Effective hole mass and band gap of crystals that contain tungsten

The table below collects the effective hole mass and band gap for 6 crystals that contain tungsten, computed with r2SCAN+D3(BJ) in GPAW 26.7.0. Keep in mind that the mean atomic mass is not an output of the calculations, because the formula fixes it.

| crystal | structure | mean atomic mass (u) | hole mass (mₑ) | band gap (eV) |
|---|---|---|---|---|
| W3MoTe2Se6 | Pm | 115 | 1.006 | 0.88 |
| W2Se3S | Pmc2_1 | 106 | 0.778 | 1.08 |
| W2TeS3 | Pmc2_1 | 99 | 0.831 | 0.98 |
| W4Se3S5 | Pm | 94 | 0.717 | 1.05 |
| WMoSe2S2 | P-3m1 | 84 | 1.124 | 0.55 |
| WMo3Se4S4 | P3m1 | 76 | 0.963 | 0.60 |

Of all the crystals here, W2Se3S gives the largest band gap, 1.08 eV, and WMoSe2S2 the smallest band gap, 0.55 eV. On the whole, band gap and effective hole mass pull in opposite directions, in the sense that crystals whose band gap is larger mostly have a smaller effective hole mass. One exception is W3MoTe2Se6 against WMo3Se4S4: W3MoTe2Se6 has the larger band gap (0.88 eV against 0.60 eV), yet its effective hole mass is larger, 1.006 mₑ against 0.963 mₑ. Averaging the band gap over the 3 crystals that contain molybdenum gives 0.68 eV. Over the others it gives 1.04 eV.